Computed elastic constant C12, minimum optical phonon frequency and elastic constant C11 for crystals that contain niobium

We calculated the elastic constant C12, minimum optical phonon frequency and elastic constant C11 of 16 crystals that contain niobium with MACE-MPA-0+D3(BJ), using MACE, and collected the results in this table.

```
crystal	structure	C12 (GPa)	min. optical phonon at Γ (cm⁻¹)	C11 (GPa)
Li2NbSbO6	R-3	63.4	124	265.40
Li2NbBiO6	R-3	70.0	119	219.31
Mg4NbAlO8	I-4	85.3	98	99.96
Hf2TiNbO8	I-42m	150.5	90	440.67
RbLiNb2O6	R3	66.8	84	149.59
NbAlSi2O8	I-4m2	243.8	54	308.14
LiNbS3	R3c	50.1	50	84.99
NaLiTaNbSe6	R3	32.8	29	63.60
NbAg3Se4	P-43m	14.8	22	51.96
NbTlC2	P6_3mc	47.6	20	122.36
Li2TaNbO6	R-3	61.6	-107	275.23
Na2TaNbO6	R-3	84.7	-109	264.35
Sr2ScNbO6	Fm-3m	77.5	-159	300.22
Li2NbVO6	R-3	71.1	-209	271.99
Na2NbNO6	R32	80.5	-216	5.50
Cs2TaNbO6	P4/mmm	93.7	-316	322.71
```

There is no clear connection between the minimum optical phonon frequency and the elastic constant C12 for these crystals. The mean minimum optical phonon frequency is −126 cm⁻¹ across the 4 crystals that contain tantalum, compared with 6 cm⁻¹ across the others. At 124 cm⁻¹, the minimum optical phonon frequency of Li2NbSbO6 is the highest minimum optical phonon frequency here. The lowest minimum optical phonon frequency is that of Cs2TaNbO6, at −316 cm⁻¹.

Imaginary phonon frequencies are written as negative values below. Their presence means this form of the structure isn't stable.